### Crystals of three elements: band gaps

This brief covers 10 crystals of three elements. The band gaps in the table come from my PBE+rVV10L+U calculations in VASP. Structures had been relaxed with PBEsol prior to these runs. Unlike the other columns, the mean atomic mass follows from the formula alone.

| crystal | structure | mean atomic mass (u) | band gap (eV) |
|---|---|---|---|
| TiSi3O8 | C2 | 22 | 5.0 |
| Si3GeO8 | C2 | 24 | 4.5 |
| MgZnO2 | P3m1 | 30 | 2.2 |
| MgGeN2 | R-3m | 31 | 2.4 |
| Na5Br2Cl3 | Immm | 38 | 4.3 |
| TiSbO3 | P4mm | 44 | 0.0 |
| BaTiO3 | cubic perovskite | 47 | 2.3 |
| WMoO6 | Pmm2 | 47 | 0.4 |
| TaCrO4 | I4_1md | 49 | 2.2 |
| Au5Br2Cl3 | Immm | 125 | 0.0 |

As a rule, the mean atomic mass is lower where the band gap is larger, with some exceptions. I note an exception in TaCrO4 and TiSbO3. The band gap is 2.2 eV for TaCrO4 and 0.0 eV for TiSbO3, and the mean atomic mass is 49 u and 44 u, so the mean atomic mass of TaCrO4 is higher. Likewise, Na5Br2Cl3 and MgZnO2 do not follow the pattern. The larger band gap belongs to Na5Br2Cl3 (4.3 eV vs. 2.2 eV for MgZnO2), while the mean atomic mass of Na5Br2Cl3, 38 u, is higher than that of MgZnO2, 30 u.